## Young's modulus, density and bulk modulus for a set of crystals of space group Cmmm

Here we consider 18 crystals of space group Cmmm and report their Young's modulus, density and bulk modulus, which were calculated at the PET-OMat-S level with UPET 0.3.1.

| crystal | Young's modulus (GPa) | density (g/cm³) | bulk modulus (GPa) |
|---|---|---|---|
| Ti2Ta2CN | 287 | 10.05 | 221.4 |
| Fe2Ni9Pt | 232 | 10.14 | 187.9 |
| Y3HfN4 | 322 | 7.57 | 180.3 |
| MgTa2O6 | 227 | 7.54 | 176.4 |
| NbGaO4 | 235 | 5.49 | 172.3 |
| NbWSi2Ge2 | 302 | 8.77 | 169.2 |
| TiVSi2 | 156 | 4.65 | 145.3 |
| TiNi2RuSi8 | 176 | 4.69 | 140.9 |
| Ni3PdSi8 | 65 | 4.99 | 137.0 |
| TaNbAl10Pt4 | 139 | 8.86 | 136.6 |
| NbTeO | 133 | 6.82 | 117.1 |
| In3Ni2Pd | 114 | 8.40 | 101.4 |
| Cu2PbO3 | 100 | 7.54 | 99.2 |
| FeCo2Sn3 | 122 | 8.34 | 98.3 |
| Zr2InCdNi | 115 | 7.78 | 95.2 |
| CdCoF4 | 73 | 4.88 | 86.5 |
| ZnAg3 | 62 | 9.43 | 86.4 |
| Rb2Pt3Se2S2 | 15 | 6.48 | 20.4 |

The highest density in the table belongs to Fe2Ni9Pt (10.14 g/cm³), and the lowest to TiVSi2 (4.65 g/cm³). The Young's modulus does not follow the density in any recognizable way across these crystals. The crystals Y3HfN4 and Cu2PbO3 have nearly the same density, 7.57 g/cm³ and 7.54 g/cm³, yet their Young's moduli differ clearly, at 322 GPa and 100 GPa.